## Films with (110) faces, calculated density of states near the Fermi level and work function

The table lists the density of states near the Fermi level and work function of 6 films with (110) faces, calculated with PBEsol in GPAW with local orbitals. Structural relaxation preceded these calculations and was performed with r2SCAN.

\begin{tabular}{lrrrr}
\hline
crystal & crystal structure & film & DOS within 0.2 eV of the Fermi level (states/eV per atom) & work function (eV) \\
\hline
MnPt(110) & P4/mmm & 10.1 Å & 0.599 & 4.748 \\
TiAu4(110) & I4/m & 4.6 Å & 0.881 & 4.543 \\
GaSnTe2(110) & P4/mmm & 6.1 Å & 0.482 & 4.447 \\
TaO2(110) & I4\_1/amd & 5.7 Å & 0.376 & 3.988 \\
LiMgPdSn(110) & F-43m & 6.8 Å & 0.401 & 3.941 \\
ScS(110) & rock salt & 3.6 Å & 1.011 & 3.147 \\
\hline
\end{tabular}

No clear relation between the density of states near the Fermi level and the work function is apparent in the table.